Formation energy, density and volume per atom of crystals that contain indium

The formation energy, density and volume per atom below are computed values. We got them with PBEsol in VASP, for 9 crystals that contain indium. The mean atomic mass isn't a calculated result. It follows straight from the formula.

| crystal | formation energy (eV/atom) | density (g/cm³) | mean atomic mass (u) | volume per atom (Å³) |
|---|---|---|---|---|
| In3Ag5 (Amm2) | -0.047 | 9.9 | 110.48 | 18.599 |
| GaIn6Sb2As5 (R3m) | -0.136 | 5.6 | 98.34 | 29.230 |
| In6SbAsP4 (Cm) | -0.162 | 5.1 | 84.12 | 27.231 |
| Ga2In2SbAs2P (Pm) | -0.184 | 5.4 | 83.96 | 26.036 |
| In3AsP2 (Pmn2_1) | -0.195 | 5.1 | 80.22 | 26.305 |
| MgIn2SnAs4 (P1) | -0.226 | 5.0 | 84.04 | 27.910 |
| Al2In4PN5 (Cm) | -0.329 | 5.7 | 51.19 | 15.024 |
| YSc2InN4 (Pmmm) | -1.412 | 5.9 | 43.71 | 12.374 |
| Sc6InN7 (R-3m) | -1.757 | 5.0 | 34.47 | 11.389 |

Which crystal has the highest formation energy? That's In3Ag5, at -0.047 eV/atom. The lowest belongs to Sc6InN7, at -1.757 eV/atom. Put the mean atomic mass next to the formation energy. Mostly, when one goes up, so does the other. But look at MgIn2SnAs4 and Ga2In2SbAs2P. MgIn2SnAs4 has the higher mean atomic mass, 84.04 u against 83.96 u. Yet its formation energy is lower: -0.226 eV/atom against -0.184 eV/atom. Average the formation energy over the 3 crystals that contain nitrogen. You get -1.166 eV/atom. Over the rest, -0.158 eV/atom.